Calculated values of work function and density of states near the Fermi level are reported here for 6 films that contain magnesium. They were obtained with SIESTA at the vdW-DF-C09 level. Prior to these calculations, the geometries were optimised with PBEsol.

```
crystal	crystal structure	film	work function (eV)	DOS within 0.2 eV of the Fermi level (states/eV per atom)
Mg2AgHg3(001)	–	14 Å, Ag at the surface	3.9	0.4
Mg2CdHg3(001)	–	14 Å, Cd at the surface	3.7	0.4
Mg2Hg3Pb(001)	–	14 Å, Pb at the surface	3.6	0.3
MgHg2(001)	–	14 Å, Hg at the surface	3.4	0.4
CaMgSi(11-20)	P-6m2	4.6 Å	2.5	0.6
Sr5Mg(10-10)	R32	6.0 Å	1.1	0.8
```

The work function ranges from 1.1 eV for Sr5Mg(10-10) to 3.9 eV for Mg2AgHg3(001). There is a general tendency for the density of states near the Fermi level to decrease as the work function increases. The trend does not hold for Mg2AgHg3(001) and Mg2Hg3Pb(001). The work function is larger for Mg2AgHg3(001) (3.9 eV) than for Mg2Hg3Pb(001) (3.6 eV), but the density of states near the Fermi level of Mg2AgHg3(001), 0.4 states/eV per atom, is higher than the 0.3 states/eV per atom of Mg2Hg3Pb(001).